Values of effective electron mass, formation energy, mean nearest-neighbour distance and density calculated for crystals of space group P-4m2

Below are the effective electron mass, formation energy, mean nearest-neighbour distance and density of 11 crystals of space group P-4m2, obtained from HSE06 calculations in VASP 6.6.1.

| crystal | electron mass (mₑ) | formation energy (eV/atom) | mean nearest-neighbour distance (Å) | density (g/cm³) |
|---|---|---|---|---|
| MgZn3Se4 | 0.149 | -0.9994 | 2.485 | 4.7 |
| Si3SnO8 | 0.708 | -2.5219 | 1.627 | 2.4 |
| Be4Te3Se | 0.353 | -0.5788 | 2.371 | 4.9 |
| Al3CuAs2Se2 | 0.404 | -0.7192 | 2.437 | 4.2 |
| AlAgTe2 | 0.147 | -0.4685 | 2.685 | 5.3 |
| SiSn3O8 | 0.397 | -1.6900 | 1.778 | 2.8 |
| HgPbTe2 | 0.192 | -0.2194 | 2.940 | 6.6 |
| Al3CuAs2Te2 | 0.392 | -0.5599 | 2.514 | 4.5 |
| GaBN2 | 0.439 | -0.6047 | 1.702 | 5.4 |
| HgPbS2 | 0.286 | -0.2413 | 2.655 | 6.4 |
| Zn3HgSe4 | 0.105 | -0.7182 | 2.497 | 6.0 |

The smallest mean nearest-neighbour distance, 1.627 Å, belongs to Si3SnO8, and the largest, 2.940 Å, to HgPbTe2. Crystals with a higher formation energy tend to have a larger mean nearest-neighbour distance as well. GaBN2 is an exception: its formation energy is higher than that of MgZn3Se4 (-0.6047 eV/atom against -0.9994 eV/atom), yet its mean nearest-neighbour distance is smaller (1.702 Å against 2.485 Å).